## Formation energy and density for crystals that contain carbon

The following table gives formation energy and density for 11 crystals that contain carbon. These are calculated values, obtained with VASP at the PBEsol level.

| crystal | structure | formation energy (eV/atom) | density (g/cm³) |
|---|---|---|---|
| Si7C3 | I-4m2 | 0.741 | 2.664 |
| SiGe2C5 | I-42m | 0.427 | 4.974 |
| Si4Ge3Sn2C | Cm | 0.276 | 4.592 |
| Si5Ge3C2 | I-4m2 | 0.244 | 3.944 |
| TaMnC | I-4m2 | -0.106 | 11.512 |
| TaC | NiAs type | -0.303 | 13.877 |
| Nb2W2CN3 | Cmmm | -0.528 | 12.147 |
| HfTaNb2C2 | P3m1 | -0.596 | 11.108 |
| HfNb3C4 | Pm-3m | -0.746 | 9.312 |
| HfTa2C3 | P2_1/m | -0.827 | 14.089 |
| Hf4Ta2NbC7 | C2/m | -0.911 | 12.793 |

- On the whole, crystals with a higher density have a lower formation energy.
- Compare TaC with HfNb3C4: density 13.877 g/cm³ against 9.312 g/cm³, formation energy -0.303 eV/atom against -0.746 eV/atom. Here the higher density comes with a higher formation energy, contrary to the tendency.
- Of the crystals listed, HfTa2C3 has the highest density (14.089 g/cm³) and Si7C3 the lowest (2.664 g/cm³).